### Density, volume per atom and density of states near the Fermi level for crystals that contain indium

We calculated density, volume per atom and density of states near the Fermi level for 17 crystals that contain indium. The method was r2SCAN+rVV10. The program was VASP. The results are listed below.

| crystal | structure | density (g/cm³) | volume per atom (Å³) | DOS within 0.2 eV of the Fermi level (states/eV per atom) |
|---|---|---|---|---|
| In2B3PN4 | R3m | 5.6 | 10.346 | 0.18 |
| LiInO | P4/mmm | 5.8 | 13.150 | 0.12 |
| In2B2AsN3 | Pmm2 | 5.8 | 13.257 | 0.18 |
| InPd3 | Cu3Au type | 11.3 | 15.877 | 0.75 |
| InPt3 | Cu3Au type | 18.1 | 16.092 | 0.72 |
| InAu3 | Cu3Au type | 16.1 | 18.206 | 0.30 |
| InB2P3 | Fmm2 | 3.3 | 19.152 | 0.07 |
| In4GeC2 | R3m | 6.4 | 20.473 | 0.23 |
| In2O | Pn-3m | 6.5 | 20.954 | 0.44 |
| In3Au4Sn | Pmm2 | 12.4 | 20.990 | 0.29 |
| InAuPdBi | F-43m | 12.3 | 21.112 | 0.80 |
| InB2As3 | Fmm2 | 4.7 | 21.490 | 0.07 |
| ZrIn3 | Cu3Au type | 8.2 | 22.153 | 0.53 |
| LiInSn | half-Heusler | 5.9 | 22.487 | 0.41 |
| TaInSe2 | P-6m2 | 8.0 | 23.465 | 0.37 |
| InTe | rock salt | 6.8 | 29.761 | 0.47 |
| Ga2In3Sb4As | R3m | 5.6 | 30.937 | 0.03 |

Where the density is higher, the density of states near the Fermi level is usually higher too. In3Au4Sn and InTe are one exception to this. The density of In3Au4Sn is higher (12.4 g/cm³ against 6.8 g/cm³). Its density of states near the Fermi level is lower (0.29 states/eV per atom against 0.47 states/eV per atom).

The mean density of states near the Fermi level is 0.09 states/eV per atom for the 3 crystals that contain arsenic. For the remaining crystals it is 0.41 states/eV per atom. In3Au4Sn and InAuPdBi have nearly the same density, 12.4 g/cm³ and 12.3 g/cm³. Their densities of states near the Fermi level differ clearly, at 0.29 states/eV per atom and 0.80 states/eV per atom.